## Calculated net spin moment per atom and work function of films that contain nickel

Listed here are the net spin moment per atom and work function of 8 films that contain nickel. Each value was computed with PBE in VASP.

| crystal | crystal structure | film | net moment per atom (μB) | work function (eV) |
|---|---|---|---|---|
| Fe2Ni(10-10) | P-3m1 | 10.5 Å | 2.025 | 4.20 |
| NiPt(11-20) | R-3m | 5.4 Å | 0.593 | 5.01 |
| NiCu3Pt2(10-10) | P-3m1 | 9.3 Å | 0.037 | 5.05 |
| CoNi2Cu3(110) | Pmmm | 8.2 Å | 0.468 | 4.88 |
| CoNi2Ge3(010) | – | 10 Å, Co at the surface | 0.107 | 4.58 |
| Ni4Pd(10-11) | R-3m | 6.7 Å | 0.622 | 4.76 |
| Fe2Co2NiPt(110) | P4/mmm | 8.2 Å | 1.719 | 4.81 |
| MnFeNi(110) | – | 8 Å, Fe at the surface | 2.350 | 4.44 |

The net spin moment per atom and the work function tend to run opposite. A larger net spin moment per atom usually comes with a smaller work function. Not every pair fits. For NiPt(11-20) the net spin moment per atom is 0.593 μB, for CoNi2Ge3(010) it is 0.107 μB, so NiPt(11-20) has the larger net spin moment per atom. Its work function, 5.01 eV, is still larger than that of CoNi2Ge3(010), 4.58 eV.

Of these crystals, 3 contain platinum. Their mean work function is 4.96 eV, against 4.57 eV for the others. The work function ranges from 4.20 eV for Fe2Ni(10-10) to 5.05 eV for NiCu3Pt2(10-10).